We ran MACE-MPA-0 calculations in MACE 0.3.16 for 9 crystals that contain selenium. The table shows the resulting volume per atom and density. The mean atomic mass is not a calculated result. It follows from the formula.

| crystal | volume per atom (Å³) | density (g/cm³) | mean atomic mass (u) |
|---|---|---|---|
| Pt2SeS (P4/mmm) | 17.9 | 11.621 | 125.3 |
| Zn2TeSe (P-6m2) | 21.7 | 6.453 | 84.3 |
| HfZnCu2Se4 (I-4) | 23.7 | 6.021 | 85.9 |
| Zn3CdSe4 (Pm) | 25.3 | 5.126 | 78.1 |
| ZnCdTeSe (I-4m2) | 29.9 | 5.332 | 96.1 |
| Pb4TeSe3 (Pm-3m) | 31.7 | 7.825 | 149.2 |
| Li3TaTe2Se2 (Cc) | 34.0 | 3.753 | 76.9 |
| In2CdTe2Se2 (C2) | 34.0 | 5.266 | 107.9 |
| ZrSnPb2Se6 (Cm) | 34.8 | 5.237 | 109.8 |

The density is highest for Pt2SeS (11.621 g/cm³) and lowest for Li3TaTe2Se2 (3.753 g/cm³). Crystals with a higher density tend to have a higher mean atomic mass as well. Compare Zn2TeSe (density 6.453 g/cm³, mean atomic mass 84.3 u) with ZrSnPb2Se6 (density 5.237 g/cm³, mean atomic mass 109.8 u). Zn2TeSe has the higher density, yet the lower mean atomic mass. Density is the mean atomic mass over the volume per atom. For ZrSnPb2Se6 the volume per atom is 34.8 Å³. For Zn2TeSe it is 21.7 Å³. The extra room makes ZrSnPb2Se6 less dense, although its atoms are heavier.